## Films that contain tin compared by mean nearest-neighbour distance, ionisation energy, band gap and electron affinity

The mean nearest-neighbour distance, ionisation energy, band gap and electron affinity of 11 films that contain tin were calculated with HSE06 in the unnamed plane-wave code and are gathered in the table that follows.

```
crystal	crystal structure	film	mean nearest-neighbour distance (Å)	ionisation energy (eV)	band gap (eV)	electron affinity (eV)
Sr2SnO4(110)	Cmce	10.4 Å	2.13	6.0	3.8	2.2
Ba2Sn3O8(110)	C2/m	17.1 Å	2.12	5.9	3.6	2.3
Ca2SnO4(100)	Pbam	11.5 Å	2.12	6.6	3.1	3.5
SnO2(110)	Pbcn	11.0 Å	2.01	8.3	2.9	5.4
Ag2SnSeS2(100)	Cmc2_1	6.1 Å	2.41	6.4	2.7	3.8
BeAg2SnS4(100)	I-4	8.4 Å	2.21	5.8	2.3	3.4
SnPb3O6(11-20)	R-3	11.9 Å	2.09	5.7	1.9	3.8
Cd2SiSnP4(100)	I-4	11.5 Å	2.36	5.4	1.5	3.9
Sn2Te5(100)	C2/m	11.7 Å	2.84	5.0	1.3	3.6
Ag2SnTe2Se(010)	Cmc2_1	13.4 Å	2.68	5.4	1.0	4.4
Zn2GeSnAs4(100)	I-4	14.4 Å	2.46	5.4	0.9	4.5
```

As a rule, though with exceptions, a crystal whose ionisation energy is higher also has a larger band gap. Not every pair follows it, however. For SnO2(110) the ionisation energy is 8.3 eV and for Sr2SnO4(110) it is 6.0 eV, so SnO2(110) has the higher ionisation energy, but its band gap of 2.9 eV is smaller than the 3.8 eV found for Sr2SnO4(110). Taking only the 5 crystals that contain oxygen, the ionisation energy averages 6.5 eV, whereas the others average 5.6 eV.